Crystals of space group Cmc2_1 and their maximum zone-centre phonon frequency without LO shift, minimum optical phonon frequency and volume per atom

For this table we took 9 crystals of space group Cmc2_1 and ran PET-OMat-S calculations in UPET 0.3.1 to get their maximum zone-centre phonon frequency without LO shift, minimum optical phonon frequency and volume per atom. The mean atomic mass was simply worked out from each formula and was not part of the calculated results.

| crystal | max. phonon at Γ, no LO shift (cm⁻¹) | min. optical phonon at Γ (cm⁻¹) | mean atomic mass (u) | volume per atom (Å³) |
|---|---|---|---|---|
| PdPt2Te3 | 165 | 25.6 | 147 | 22.30 |
| Ag2SnTe3 | 176 | 19.1 | 120 | 34.52 |
| Li2La2Si2Pb | 430 | 47.8 | 79 | 23.36 |
| TaNbN2 | 587 | 176.0 | 75 | 11.03 |
| MgCd2Se2S | 326 | 39.7 | 73 | 27.50 |
| MoP2 | 499 | 181.4 | 53 | 14.78 |
| TaVO4 | 959 | -68.5 | 49 | 12.51 |
| ScTaO4 | 941 | 48.5 | 48 | 13.05 |
| Si2N2O | 1047 | 176.0 | 20 | 12.16 |

There was a rough trend the other way round: a higher maximum zone-centre phonon frequency without LO shift tended to come with a lower mean atomic mass. Take Li2La2Si2Pb and MgCd2Se2S. Li2La2Si2Pb had a higher maximum zone-centre phonon frequency without LO shift (430 cm⁻¹ vs. 326 cm⁻¹) but a higher mean atomic mass (79 u vs. 73 u), which went against the trend. The highest maximum zone-centre phonon frequency without LO shift in the table belonged to Si2N2O (1047 cm⁻¹), and the lowest maximum zone-centre phonon frequency without LO shift belonged to PdPt2Te3 (165 cm⁻¹). As we went through the phonon table, we read each negative frequency as an imaginary one. That pointed to a structure that was not stable in this form.